## Calculated effective electron mass and band gap for crystals of space group R3m

This table lists the effective electron mass and band gap of 16 crystals of space group R3m. The values were calculated with r2SCAN in the unnamed code. The structures used here come from an earlier relaxation with PBE. The mean atomic mass is not a calculated result. It follows directly from the chemical formula.

```
crystal,electron mass (mₑ),band gap (eV),mean atomic mass (u)
SnC,0.08,0.91,65.4
Cd5Te4Se,0.09,0.79,115.1
Zn2In2CdO6,0.16,0.80,51.7
Zn2Ga2CdO6,0.19,0.75,43.5
GeSnTeSe,0.23,0.53,99.5
SiGe4SnN8,0.25,1.82,39.2
ScInCdO4,0.27,1.63,48.0
K4ZnAsP,0.28,1.16,46.8
AlInO3,0.28,2.65,38.0
Zn2Al2CdO6,0.34,1.06,35.7
Al5Sb2P3,0.36,0.50,47.1
Si4PbC5,0.37,0.70,38.0
AlInP2,0.38,1.52,50.9
Sc2Zn2CdO6,0.42,1.61,39.0
Si6SnC7,0.44,1.09,26.5
HfSi6C7,1.06,1.23,30.8
```

Among these crystals, the effective electron mass is largest for HfSi6C7, with 1.06 mₑ. It is smallest for SnC, with 0.08 mₑ. In most cases, a larger effective electron mass goes with a lower mean atomic mass. One exception can be seen when AlInP2 is compared with SiGe4SnN8. AlInP2 has the larger effective electron mass, 0.38 mₑ against 0.25 mₑ. But its mean atomic mass is higher, 50.9 u against 39.2 u. The 4 crystals that contain silicon have a mean effective electron mass of 0.53 mₑ. The other crystals have a mean effective electron mass of 0.26 mₑ.